### Fermi velocity and density of states near the Fermi level for crystals that contain rhodium

We calculated the Fermi velocity and density of states near the Fermi level for 9 crystals that contain rhodium with MS2 in VASP, and the results are listed below. Before these calculations, the crystal structures had been relaxed with a different method, PBEsol.

```
crystal   structure  mean Fermi velocity (×10⁵ m/s)  DOS within 0.2 eV of the Fermi level (states/eV per atom)
Al2PtRh      P4/mmm                           6.021                                                       0.40
Ga2PtRh      P4/mmm                           5.432                                                       0.44
FeNiPdRh       Pmmm                           4.608                                                       0.50
RhIr2Mo        P3m1                           4.543                                                       0.87
CoRh        WC type                           4.157                                                       0.89
Ti2PtRh      P4/mmm                           3.613                                                       1.09
Co2RhMo        P3m1                           3.308                                                       0.87
Cu2PtRh      P4/mmm                           3.010                                                       1.00
Ni2RhMo        P3m1                           2.620                                                       1.30
```

There is a tendency here: a higher density of states near the Fermi level usually goes along with a lower Fermi velocity. CoRh and Co2RhMo go against this. With 0.89 states/eV per atom, CoRh has the higher density of states near the Fermi level (for Co2RhMo it is 0.87 states/eV per atom), but the Fermi velocity of CoRh, 4.157 ×10⁵ m/s, is higher than that of Co2RhMo, 3.308 ×10⁵ m/s.